## Crystals of two elements: Fermi velocity and net spin moment per atom

The Fermi velocity and net spin moment per atom given here for 13 crystals of two elements were obtained by calculation, using PBEsol as implemented in GPAW. Structural relaxation was done beforehand with PBE, and the values here were calculated on those structures.

```
crystal   structure  mean Fermi velocity (×10⁵ m/s)  net moment per atom (μB)
Co2Ag     CdI2 type                            4.21                      1.12
Mn2Au        I4/mmm                            3.86                      2.30
Co2Pd     CdI2 type                            3.67                      1.26
CoPd           R-3m                            3.39                      1.09
CrH2       fluorite                            3.23                      0.25
Fe3Pb         Fm-3m                            3.03                      1.73
CoAg        WC type                            3.03                      0.88
FeRh      CsCl type                            2.95                      2.11
Fe3Pt    Cu3Au type                            2.93                      2.12
CoRh      CsCl type                            2.88                      1.54
FeCo3         P-3m1                            2.63                      1.80
Ni3Pd         Fm-3m                            2.17                      0.55
FeO        P4_2/mmc                            1.68                      1.08
```

- Comparing the net spin moment per atom with the Fermi velocity across the table, no clear pattern appears.
- Of all crystals in the table, Co2Ag has the highest Fermi velocity (4.21 ×10⁵ m/s) and FeO the lowest (1.68 ×10⁵ m/s).
- With a net spin moment per atom of 1.09 μB for CoPd and 1.08 μB for FeO, the two are close in this respect. Their Fermi velocity, however, differs clearly, at 3.39 ×10⁵ m/s against 1.68 ×10⁵ m/s.